Crystals that contain silver: densities of states near the Fermi level

I calculated the densities of states near the Fermi level of 9 crystals that contain silver with LDA, using VASP 6.6.1, and collected the results in the table below. The geometries were relaxed with r2SCAN in a separate step before I ran these calculations. The column with the mean atomic mass comes from the formulas, not from the calculations.

| crystal | structure | mean atomic mass (u) | DOS within 0.2 eV of the Fermi level (states/eV per atom) |
|---|---|---|---|
| Zr2Ag | I4/mmm | 96.8 | 0.7 |
| In4Ag3 | I4/mmm | 111.8 | 0.4 |
| Ag4TeSe5 | I4/m | 95.4 | 0.5 |
| Ag2Mo3 | C2/m | 100.7 | 0.6 |
| AlCuAg | I4mm | 66.1 | 0.2 |
| AgBiO3 | R-3 | 73.0 | 0.7 |
| Ga4Ag3 | I4/mmm | 86.1 | 0.3 |
| InAg5 | R32 | 109.0 | 0.3 |
| Mg6AgSb | Amm2 | 46.9 | 0.4 |

The mean atomic mass and the density of states near the Fermi level do not follow each other in any clear way here.